## Calculated outward shift of the neighbours and gap between filled and empty levels for point defects in crystals that contain mercury

The outward shift of the neighbours and gap between filled and empty levels of 8 point defects in crystals that contain mercury are given in the table. All of them were obtained from calculations with PBEsol in SIESTA.

```
crystal    crystal structure                                                                       defect  mean outward shift of neighbours (Å)  gap between filled and empty levels (eV)
ZnHgSe2                 P3m1                                   Zn vacancy (site 3 of 3), cell of 35 atoms                                 -0.08                                      0.00
MgHgSe2                   Cm        Mg vacancy, +2% biaxial strain in the (10-10) plane, cell of 35 atoms                                 -0.25                                      0.00
Cd2HgSeS2               P3m1                   Hg-on-Cd antisite (next to 3 S and 1 Se), cell of 24 atoms                                  0.02                                      0.19
Hg2SeS                  P3m1         Se vacancy, −3% biaxial strain in the (0001) plane, cell of 35 atoms                                 -0.38                                      0.38
MgZnHgTe3               P3m1                                          Hg-on-Zn antisite, cell of 24 atoms                                  0.12                                      0.44
ZnCdHgS3                P3m1  Hg-on-Zn antisite, +2% biaxial strain in the (0001) plane, cell of 24 atoms                                  0.13                                      0.48
Cd5HgS6                 P3m1                            Hg-on-Cd antisite (site 4 of 5), cell of 36 atoms                                  0.01                                      0.81
Zn5HgSe6                  Pm                                   Se vacancy (site 2 of 6), cell of 23 atoms                                 -0.27                                      0.98
```

The outward shift of the neighbours does not follow the gap between filled and empty levels in any obvious way in this set.